This table reports calculated elastic constant C13, density, shear modulus and volume per atom for 14 crystals that contain sulfur. The calculations were made with r2SCAN+rVV10 in the unnamed plane-wave code.

```
crystal	C13 (GPa)	density (g/cm³)	shear modulus (GPa)	volume per atom (Å³)
Ni2SeS (P-6m2)	105.76	6.7	14	14.050
CrCu2S4 (P-42m)	9.25	3.7	18	19.843
Mo2TeSeS2 (R3m)	14.82	6.3	35	20.344
ReTeS (R3m)	28.17	9.1	20	20.986
NbSnS4 (P-3m1)	11.83	4.4	27	21.251
WMoTe2S2 (P-6m2)	10.77	7.7	34	21.529
TiSnSeS3 (P3m1)	11.05	4.3	24	22.022
ZrS2 (CdI2 type)	8.65	3.8	26	22.840
Ga2SeS (P-3m1)	9.93	4.5	21	23.056
Zr2SeS3 (P3m1)	8.71	4.2	25	23.523
ZnHgSeS (P3m1)	45.23	6.5	20	23.925
GaIn3Se3S (P3m1)	12.25	5.2	16	27.415
In2SeS (P-3m1)	13.31	5.1	16	27.946
In4Se3S (P3m1)	12.48	5.3	16	28.764
```

The table shows a general trend of higher elastic constants C13 in crystals with higher densities. The tendency does not hold for WMoTe2S2 and In2SeS. The density is 7.7 g/cm³ for WMoTe2S2 and 5.1 g/cm³ for In2SeS, so it is higher for WMoTe2S2, whereas the elastic constant C13 of WMoTe2S2 (10.77 GPa) is lower than that of In2SeS (13.31 GPa). The elastic constant C13 ranges from 8.65 GPa for ZrS2 to 105.76 GPa for Ni2SeS. Calculations of this kind do not show whether all of these crystals can be made, and some of them exist only on paper.